The values below are ionisation energy, minimum direct gap and electron affinity of 9 films that contain oxygen, computed with PBE+D3(BJ) as implemented in SIESTA. Before these calculations, all structures had been relaxed with PBEsol.

| crystal | crystal structure | film | ionisation energy (eV) | minimum direct gap (eV) | electron affinity (eV) |
|---|---|---|---|---|---|
| ZnSnO3(001) | C2/m | 17.7 Å | 7.46 | 1.40 | 6.118 |
| GeO2(100) | rutile | 8.9 Å | 8.24 | 2.08 | 6.155 |
| Bi2SeO2(101) | I4/mmm | 3.7 Å | 4.95 | 1.92 | 3.307 |
| ZnSb2O6(001) | P4_2/mnm | 4.7 Å | 6.85 | 1.31 | 5.861 |
| LiAlO2(11-20) | R-3m | 14.0 Å | 5.82 | 3.70 | 2.121 |
| SiO2(001) | P4_12_12 | 7.0 Å | 8.11 | 3.70 | 4.427 |
| GeSnO4(100) | Cmmm | 6.5 Å | 8.00 | 1.12 | 6.873 |
| SiGeN2O(100) | P2_1 | 4.8 Å | 6.84 | 2.85 | 4.111 |
| SnO2(0001) | P3_121 | 8.3 Å | 7.22 | 1.86 | 5.444 |

The 3 crystals that contain tin have a mean minimum direct gap of 1.46 eV, the others a mean of 2.59 eV. As a tendency, minimum direct gap and electron affinity move in opposite directions across these crystals. Against this tendency, GeO2(100) combines a larger minimum direct gap than ZnSb2O6(001) (2.08 eV against 1.31 eV) with an electron affinity that is larger (6.155 eV against 5.861 eV). Likewise, SiO2(001) has a larger minimum direct gap than Bi2SeO2(101), with 3.70 eV against 1.92 eV, and yet the electron affinity of SiO2(001), at 4.427 eV, is larger than the value of 3.307 eV for Bi2SeO2(101).